### Mean nearest-neighbour distance and surface energy calculated for films that contain silicon

For 7 films that contain silicon, the mean nearest-neighbour distance and surface energy were calculated with SevenNet-l3i5 using SevenNet and are given below.

| crystal | crystal structure | film | mean nearest-neighbour distance (Å) | surface energy (J/m²) |
|---|---|---|---|---|
| SrSi(001) | Cmcm | 8.1 Å | 2.82 | 0.595 |
| LaSi(100) | Cmcm | 11.5 Å | 2.77 | 1.014 |
| PtSi(010) | Pnma | 7.3 Å | 2.40 | 1.212 |
| TiSi(100) | Cmmm | 5.5 Å | 2.68 | 1.378 |
| CoNiSiGe(010) | Pmc2_1 | 5.8 Å | 2.24 | 1.610 |
| HfTiSi2(100) | Pmn2_1 | 7.4 Å | 2.52 | 1.857 |
| YFe2Si2(100) | I4/mmm | 5.9 Å | 2.35 | 1.965 |

As a tendency, the mean nearest-neighbour distance is smaller for the crystals with a higher surface energy. TiSi(100) and PtSi(010) run against this tendency. The surface energy is 1.378 J/m² for TiSi(100) and 1.212 J/m² for PtSi(010), but the mean nearest-neighbour distance of TiSi(100), 2.68 Å, is larger than that of PtSi(010), 2.40 Å. The highest surface energy belongs to YFe2Si2(100) (1.965 J/m²). The lowest belongs to SrSi(001) (0.595 J/m²).